Below are formation energy and shear modulus for 8 crystals of space group R-3m that contain oxygen. They come from calculations with MACE-MPA-0, carried out in MACE 0.3.16.

```
crystal	formation energy (eV/atom)	shear modulus (GPa)
CuAg3O2	-0.2697	1.9
AuAsO2	-0.5682	26.6
Tl2CdSe2O6	-1.0794	13.3
SrGe2PbO6	-1.8964	98.6
Ti3NO3	-2.5452	49.0
LiTiO2	-2.7389	55.8
HfNbO4	-3.0451	94.5
Y4Hf3SnO14	-3.4757	98.2
```

There is a tendency for the formation energy to go down as the shear modulus goes up, with some exceptions. For SrGe2PbO6 and LiTiO2 the order is different: SrGe2PbO6 has the higher shear modulus (98.6 GPa versus 55.8 GPa), while its formation energy (-1.8964 eV/atom) is higher than that of LiTiO2 (-2.7389 eV/atom).